This table summarises the mean nearest-neighbour distance, formation energy and density of states near the Fermi level of 8 crystals of space group P6/mmm. Each value comes from an LDA calculation run in GPAW.

```
crystal	mean nearest-neighbour distance (Å)	formation energy (eV/atom)	DOS within 0.2 eV of the Fermi level (states/eV per atom)
RbC8	1.604	-0.0555	0.233
NiSn	2.577	-0.2923	0.592
LaZn5	2.646	-0.3101	0.396
SrGa2	2.768	-0.5300	0.461
ScGa2	2.605	-0.6336	0.374
YGa2	2.630	-0.7262	0.436
LaIr3Si2	2.560	-0.9253	0.246
HfNbB4	2.003	-0.9506	0.221
```

The mean nearest-neighbour distance ranges from 1.604 Å for RbC8 to 2.768 Å for SrGa2. Sorting the table by density of states near the Fermi level shows the mean nearest-neighbour distance generally increasing as well, with some exceptions. NiSn and LaZn5 go against this tendency. NiSn has the higher density of states near the Fermi level (0.592 states/eV per atom against 0.396 states/eV per atom), yet its mean nearest-neighbour distance is smaller (2.577 Å against 2.646 Å).